# The density of states near the Fermi level and work function of films that contain silicon

What follows is a table of 10 films that contain silicon, each given with its density of states near the Fermi level and work function. None of these figures was measured: they come from calculations with revPBE, carried out in SIESTA. Before these calculations, the structures were relaxed with a different method, PBEsol.

| crystal | crystal structure | film | DOS within 0.2 eV of the Fermi level (states/eV per atom) | work function (eV) |
|---|---|---|---|---|
| TiNbSi2Ge2(100) | C2 | 6.4 Å | 0.546 | 3.958 |
| CoNiSi4(101) | P4/mmm | 12.3 Å | 0.261 | 4.778 |
| NiPdSi2(100) | Pmn2_1 | 8.5 Å | 0.403 | 4.486 |
| CoNiSiGe(100) | P2_1 | 4.5 Å | 0.613 | 4.339 |
| NiSi2(110) | fluorite | 11.4 Å | 0.251 | 4.431 |
| MoSi3C4(11-20) | P3m1 | 7.7 Å | 0.303 | 4.471 |
| Pd2SiGe(100) | Pmn2_1 | 6.9 Å | 0.360 | 4.318 |
| PdPtSiGe(010) | Pmc2_1 | 6.1 Å | 0.435 | 3.997 |
| ZrPtSi2(010) | Pmc2_1 | 20.8 Å | 0.577 | 2.297 |
| Si4GeC(010) | Imm2 | 7.3 Å | 0.197 | 4.590 |

The spread in density of states near the Fermi level is bounded by Si4GeC(010), at 0.197 states/eV per atom, and CoNiSiGe(100), at 0.613 states/eV per atom. A higher density of states near the Fermi level usually goes along with a smaller work function, although the pattern is not strict. The tendency does not hold everywhere. For NiPdSi2(100), the density of states near the Fermi level is 0.403 states/eV per atom, above the 0.251 states/eV per atom of NiSi2(110), but the work function of NiPdSi2(100), 4.486 eV, is larger than that of NiSi2(110), 4.431 eV. One more counterexample is found in CoNiSiGe(100) and TiNbSi2Ge2(100). Even though CoNiSiGe(100) has the higher density of states near the Fermi level of the two (0.613 states/eV per atom versus 0.546 states/eV per atom), the work function of CoNiSiGe(100) is larger, at 4.339 eV compared with 3.958 eV.